The table below lists 9 crystals of space group Pm with their lattice parameter b and band gap, all calculated with mBEEF in VASP.

| crystal | b (Å) | band gap (eV) |
|---|---|---|
| Ba4ClF7 | 4.27 | 6.89 |
| Ca4ClF7 | 3.78 | 6.77 |
| Mg4ClF7 | 3.16 | 5.36 |
| Si5SnN8 | 2.98 | 3.50 |
| Si2Ge3SnN8 | 3.07 | 2.70 |
| MgCd2Te3 | 4.62 | 1.70 |
| Cr2Pd3Pt5 | 3.89 | 0.00 |
| HfTi2NiSi4 | 3.68 | 0.00 |
| ZrHfTi2Si4 | 3.68 | 0.00 |

In this table the band gap and the lattice parameter b show no clear relation.